# Crystals that contain magnesium, with calculated formation energy, mean nearest-neighbour distance and band gap

For 13 crystals that contain magnesium, the formation energy, mean nearest-neighbour distance and band gap given here were computed at the LDA level using VASP. The mean atomic mass column follows from the formula of each crystal and is included for reference.

```
crystal,structure,formation energy (eV/atom),mean nearest-neighbour distance (Å),band gap (eV),mean atomic mass (u)
MgCdAsCl,P3m1,-0.5799,2.52,0.00,61.77
Mg2TiGeO6,R3,-2.9473,1.89,3.28,26.51
MgTiO3,P4mm,-3.1081,1.87,2.80,24.03
MgZn3C4N8,R-3m,-0.3554,1.45,1.84,23.78
MgCuO2,P-6m2,-1.9005,1.99,0.00,29.96
TmMg,CsCl type,-0.0728,3.23,0.00,96.62
Mg4Sb2Se,P4/mmm,-0.3576,2.80,0.00,59.96
MgCdSn2O4,Pm,-1.7314,2.06,0.48,54.77
LaMg2Cu9,P6_3/mmc,-0.1536,2.52,0.00,63.29
MgTiN2,P3m1,-1.5292,2.00,1.48,25.05
MgWSe4,P2/c,-0.4269,2.44,0.00,87.34
Mg2Ni,P6_222,-0.1777,2.58,0.00,35.77
Mg4CdHgO6,P2/m,-2.3107,2.13,1.24,42.18
```

In general, the mean nearest-neighbour distance rises with the mean atomic mass, though not in every case. A case that does not fit is the comparison of MgWSe4 (mean atomic mass 87.34 u, mean nearest-neighbour distance 2.44 Å) with Mg4Sb2Se (mean atomic mass 59.96 u, mean nearest-neighbour distance 2.80 Å), where the higher mean atomic mass is accompanied by a smaller mean nearest-neighbour distance. The largest mean nearest-neighbour distance in the table belongs to TmMg (3.23 Å), and the smallest to MgZn3C4N8 (1.45 Å).

Calculations of this kind do not show whether all of these crystals can be made, and some of them exist only on paper.